The minimum direct gap, minimum optical phonon frequency and elastic constant C44 of crystals of space group R3m that contain selenium

This table gathers the minimum direct gap, minimum optical phonon frequency and elastic constant C44 of 18 crystals of space group R3m that contain selenium, all computed at the PBEsol level with the unnamed plane-wave code.

| crystal | minimum direct gap (eV) | min. optical phonon at Γ (cm⁻¹) | C44 (GPa) |
|---|---|---|---|
| ScZnAsSe | 1.67 | 36 | 6 |
| Mg2Zn3TeSe4 | 0.51 | 24 | 12 |
| Mg2Cd2TeSe3 | 0.78 | 27 | 12 |
| Cd5Te4Se | 0.35 | 21 | 12 |
| Cd5Se4S | 0.50 | 24 | 14 |
| Mg2Be2TeSe3 | 0.92 | 34 | 17 |
| ZnHgSeS | 0.18 | 35 | 19 |
| Zn2Cd2SeS3 | 1.08 | 35 | 19 |
| Zn5Cd2Se7 | 0.74 | 23 | 19 |
| Zn5Te4Se | 0.68 | 30 | 22 |
| Zn2TeSe | 0.51 | 46 | 23 |
| Zn3HgSeS3 | 0.98 | 45 | 23 |
| Zn4TeSe3 | 0.46 | 37 | 24 |
| Al4CdAs4Se | 1.44 | 35 | 28 |
| Be3CdSeS3 | 0.98 | 44 | 32 |
| ZnAl4As4Se | 1.49 | 45 | 33 |
| Zn3BeSeS3 | 2.35 | 85 | 34 |
| MgPb3Te2Se2 | 0.52 | 39 | 37 |

The highest elastic constant C44 in the table belongs to MgPb3Te2Se2 (37 GPa), the lowest to ScZnAsSe (6 GPa). Crystals with a higher elastic constant C44 tend, on the whole, to have a higher minimum optical phonon frequency as well. One departure from the rule concerns Zn5Cd2Se7 and ScZnAsSe. Although Zn5Cd2Se7 has the higher elastic constant C44 (19 GPa, compared with 6 GPa), its minimum optical phonon frequency of 23 cm⁻¹ is lower than the 36 cm⁻¹ of ScZnAsSe.